In the table, 9 films that contain barium are given with their ionisation energy, band gap and electron affinity, which were obtained from HSE06 calculations in the unnamed plane-wave code. All structures had been relaxed beforehand, with r2SCAN.

<table>
<tr><th>crystal</th><th>crystal structure</th><th>film</th><th>ionisation energy (eV)</th><th>band gap (eV)</th><th>electron affinity (eV)</th></tr>
<tr><td>BaTiAg2S4(010)</td><td>I222</td><td>10.5 Å</td><td>6.00</td><td>1.7</td><td>4.258</td></tr>
<tr><td>Ba2FeBiO6(110)</td><td>Fm-3m</td><td>5.8 Å</td><td>6.40</td><td>2.3</td><td>4.130</td></tr>
<tr><td>BaMo3Te3(0001)</td><td>P6_3/m</td><td>4.6 Å</td><td>5.02</td><td>1.6</td><td>3.402</td></tr>
<tr><td>BaSrSi4(110)</td><td>C222_1</td><td>20.0 Å</td><td>3.43</td><td>0.3</td><td>3.150</td></tr>
<tr><td>BaHfAs2(11-20)</td><td>R-3m</td><td>8.0 Å</td><td>3.64</td><td>0.8</td><td>2.853</td></tr>
<tr><td>Ba3IrO6(010)</td><td>C2/m</td><td>6.0 Å</td><td>4.40</td><td>2.0</td><td>2.405</td></tr>
<tr><td>BaAlGeF(101)</td><td>P4/nmm</td><td>7.7 Å</td><td>2.32</td><td>0.4</td><td>1.968</td></tr>
<tr><td>BaSrCa2Sb2O(100)</td><td>I4mm</td><td>4.8 Å</td><td>2.62</td><td>1.1</td><td>1.500</td></tr>
<tr><td>Ba2Sr2P2O(100)</td><td>I4/mmm</td><td>4.8 Å</td><td>2.47</td><td>1.1</td><td>1.347</td></tr>
</table>

Of all crystals in the table, Ba2Sr2P2O(100) has the smallest electron affinity (1.347 eV) and BaTiAg2S4(010) the largest (4.258 eV). When the crystals are compared by ionisation energy, those with the higher values are mostly found to have a larger electron affinity too. This does not hold for every pair. Ba3IrO6(010) has a higher ionisation energy than BaSrSi4(110) (4.40 eV against 3.43 eV), but a smaller electron affinity (2.405 eV against 3.150 eV). Among the listed crystals, 3 contain strontium. Their mean electron affinity is 1.999 eV, against 3.169 eV for the others.